With r2SCAN+D3(BJ) in GPAW, we calculate the formation energy and band gap of 15 crystals that contain sulfur and list them below. The column of mean atomic mass needs no calculation. We read it off the formula.

```
crystal        structure  formation energy (eV/atom)  band gap (eV)  mean atomic mass (u)
Pt4Te3Se4S            Pm                       -0.42          0.000                125.92
Bi5SbTe4S5            Cm                       -0.34          0.536                122.49
Pt5TeSe8S           P3m1                       -0.43          0.000                117.79
W3MoTe2Se3S3          Pm                       -0.64          0.626                102.98
GaIn3Te2SeS           Cm                       -0.55          0.791                 97.55
Mo2Sn2Te5S3           Pm                       -0.30          0.000                 96.96
GaIn3Se2S2          P3m1                       -0.71          1.134                 79.53
YTaSe3S3              Pm                       -1.12          0.000                 75.37
TaWSn2S8            Pmm2                       -0.57          0.000                 71.56
TaSnS4              P3m1                       -0.90          0.000                 71.32
ReMoS4              Pmmn                       -0.77          0.000                 68.40
ReMo3S8            P-6m2                       -0.91          0.000                 60.88
ZrTiSe2S2         P2_1/m                       -1.57          0.276                 60.19
Al7GaTe3Se3S2         Pm                       -0.68          1.367                 58.90
TiSnS4              P3m1                       -1.07          0.716                 49.14
```

Crystals with a higher formation energy mostly have a higher mean atomic mass as well. Compare Al7GaTe3Se3S2 and YTaSe3S3. The formation energy of Al7GaTe3Se3S2 is higher, -0.68 eV/atom against -1.12 eV/atom, but its mean atomic mass is lower: 58.90 u against 75.37 u. We find the highest formation energy for Mo2Sn2Te5S3, at -0.30 eV/atom, and the lowest formation energy for ZrTiSe2S2, at -1.57 eV/atom.